# Table of density of states near the Fermi level and layer spacing for sheets that contain tellurium

Here 9 sheets that contain tellurium are compared by their density of states near the Fermi level and layer spacing, each value calculated with PBE+D3(BJ) as implemented in the unnamed plane-wave code.

```
crystal                     form  DOS within 0.2 eV of the Fermi level (states/eV per atom)  layer spacing (Å)
Nb2TeS3                 2 layers                                                        0.8               6.40
MoTe2                   3 layers                                                        0.3               6.66
TaGaTe4                 3 layers                                                        0.5               6.37
WMo3Te6Se2              2 layers                                                        0.3              13.20
ZrTe2                   3 layers                                                        0.3               6.59
HfTeS                   3 layers                                                        0.2               6.25
HfTe2                   3 layers                                                        0.3               6.61
MoTeSe                  3 layers                                                        0.3               6.55
In2Te3      parallel, Te over Te                                                        0.4              10.77
```

- Reading down the column, WMo3Te6Se2 has the largest layer spacing, 13.20 Å, and HfTeS the smallest, 6.25 Å.
- Comparing layer spacing with density of states near the Fermi level row by row, no consistent pattern appears.
- For Nb2TeS3 the layer spacing is 6.40 Å, for TaGaTe4 it is 6.37 Å, nearly equal. Their density of states near the Fermi level, however, is 0.8 states/eV per atom and 0.5 states/eV per atom respectively.